## Table of maximum gap near the Fermi level, distance to the site's neighbours and change in volume per atom for point defects in crystals that contain gallium

For 8 point defects in crystals that contain gallium, the maximum gap near the Fermi level, distance to the site's neighbours and change in volume per atom were calculated with HSE06 using the unnamed plane-wave code. The results are given in the table below.

| crystal | crystal structure | defect | max. gap near the Fermi level (eV) | mean distance to neighbours (Å) | change in volume (%) |
|---|---|---|---|---|---|
| Ga2Te3 | I4_1md | Sb-doped, cell of 30 atoms | 0.9 | 2.64 | -0.07 |
| GaInTe2 | I4/mcm | I-doped, cell of 32 atoms | 0.3 | 2.79 | 1.87 |
| GaAgO2 | R-3m | 25% Hg | 0.9 | 2.22 | 2.50 |
| GaN | rock salt | 12.5% Co | 1.5 | 2.06 | -2.23 |
| Ga4SnSb2Te | I-42m | Bi-doped, cell of 32 atoms | 0.3 | 2.75 | 0.16 |
| Ga2S3 | Cc | As-doped, cell of 40 atoms | 1.4 | 2.44 | 1.12 |
| AgGaS2 | I-42d | 25% In | 2.0 | 2.46 | 3.39 |
| LaGaO3 | R-3c | 16.7% P | 1.0 | 2.54 | 27.40 |

Grouping the crystals showed that the 3 that contain tellurium had an average maximum gap near the Fermi level of 0.5 eV, while the remaining ones had an average of 1.4 eV. Crystals with a larger distance to the site's neighbours generally had a smaller maximum gap near the Fermi level, although the trend was not strict. Compared with GaAgO2 with 25% Hg, AgGaS2 with 25% In had a larger distance to the site's neighbours (2.46 Å against 2.22 Å) but a larger maximum gap near the Fermi level (2.0 eV against 0.9 eV), contrary to the trend.